## A table of volume per atom and density for elemental crystals

Using VASP with RPBE+D4, I calculated the volume per atom and density of 7 elemental crystals, and these are the values.

| crystal | structure | volume per atom (Å³) | density (g/cm³) |
|---|---|---|---|
| Cl | Cmce | 27.9 | 2.1 |
| Al | C2/m | 15.6 | 2.9 |
| I | Cmce | 37.5 | 5.6 |
| Sb | Pm-3m | 28.2 | 7.2 |
| Ag | bcc | 17.1 | 10.5 |
| Ag | fcc | 16.9 | 10.6 |
| Bi | bcc | 29.9 | 11.6 |

The density and the volume per atom do not appear to be related in any clear way here. The density follows from two numbers: the mean atomic mass and the volume per atom. Dividing the first (in u) by the second (in Å³) and multiplying by 1.6605 yields g/cm³. The volume per atom ranges from 15.6 Å³ for Al to 37.5 Å³ for I.